Computed volume per atom and entropy at 298 K of crystals that contain strontium

The following volume per atom and entropy at 298 K of 6 crystals that contain strontium were calculated with VASP 6.6.1 at the PBEsol level.

| crystal | structure | volume per atom (Å³) | entropy at 298 K (J/(K·mol of atoms)) |
|---|---|---|---|
| BaSr2Hg3 | P-3m1 | 31.552 | 56.47 |
| SrAgP | P6_3/mmc | 22.546 | 37.59 |
| SrCd3O4 | Pm-3m | 13.968 | 29.77 |
| SrO | rock salt | 16.914 | 27.33 |
| Sr2HN | R-3m | 19.265 | 25.11 |
| SrCaW2O8 | I-4 | 13.676 | 22.81 |

The volume per atom of BaSr2Hg3, 31.552 Å³, is the largest volume per atom listed, while that of SrCaW2O8, 13.676 Å³, is the smallest volume per atom. As a rule, though not strictly, entropies at 298 K and volumes per atom rise together in this table. The tendency does not hold for SrCd3O4 and Sr2HN. With a higher entropy at 298 K (29.77 J/(K·mol of atoms) against 25.11 J/(K·mol of atoms)), SrCd3O4 still has a smaller volume per atom (13.968 Å³ against 19.265 Å³). The mean volume per atom is 14.853 Å³ for the 3 crystals that contain oxygen and 24.454 Å³ for all others.